### Volume per atom, density, lattice parameter c and lattice parameter b of crystals of space group Ama2 that contain arsenic

The table lists 6 crystals of space group Ama2 that contain arsenic with their volume per atom, density, lattice parameter c and lattice parameter b. We calculate all values with PBEsol in VASP 6.6.1.

| crystal | volume per atom (Å³) | density (g/cm³) | c (Å) | b (Å) |
|---|---|---|---|---|
| Ga4As2PN | 18.59 | 5.288 | 10.4676 | 7.5401 |
| MgGa2SiAs4 | 23.19 | 4.400 | 11.5531 | 8.0341 |
| Zn2GeSnAs4 | 23.85 | 5.412 | 11.5256 | 8.1115 |
| ZnBePb2As4 | 24.59 | 6.656 | 11.7517 | 8.1873 |
| Zn2SnPbSb2As2 | 28.56 | 6.178 | 12.3162 | 8.6323 |
| MgGeSbAs | 27.94 | 4.362 | 11.7777 | 8.6429 |

Crystals with a larger lattice parameter b mostly have a larger volume per atom as well. An exception is MgGeSbAs against Zn2SnPbSb2As2: MgGeSbAs has the larger lattice parameter b of the two (8.6429 Å against 8.6323 Å), yet its volume per atom of 27.94 Å³ is smaller than that of Zn2SnPbSb2As2 (28.56 Å³). MgGeSbAs has the largest lattice parameter b in the table, at 8.6429 Å. Ga4As2PN has the smallest, at 7.5401 Å.